### Point defects in crystals that contain oxygen: substitution energy and gap between filled and empty levels

I ran vdW-DF3-opt1 calculations in Quantum ESPRESSO for 8 point defects in crystals that contain oxygen, and the table collects the resulting substitution energy and gap between filled and empty levels.

| crystal | crystal structure | defect | substitution energy (eV) | gap between filled and empty levels (eV) |
|---|---|---|---|---|
| BaMoO4 | I4_1/a | W-doped, cell of 24 atoms | −0.678 | 4.1 |
| Bi2SeO2 | I4/mmm | In-doped, cell of 25 atoms | −0.007 | 0.7 |
| TiO2 | P4_2/mnm | Y-doped, cell of 24 atoms | 1.540 | 0.0 |
| InGaZnO4 | R3m | Ir-doped, cell of 49 atoms | 2.915 | 0.1 |
| SrTiO3 | I4/mcm | Mg-doped, cell of 40 atoms | 2.924 | 2.2 |
| ZnGa2O4 | spinel | Bi-doped, cell of 28 atoms | 3.750 | 0.0 |
| GeO2 | rutile | Te-doped, cell of 24 atoms | 4.524 | 0.7 |
| HfO2 | P4_2/nmc | Te-doped, cell of 48 atoms | 8.779 | 3.6 |

I looked for a link between the substitution energy and the gap between filled and empty levels in these crystals and did not find a clear one. I find Ir-doped InGaZnO4 and Mg-doped SrTiO3 close in substitution energy (2.915 eV and 2.924 eV) but well apart in gap between filled and empty levels (0.1 eV and 2.2 eV). Each defect is neutral, and its energy is given for atoms exchanged with the pure elements.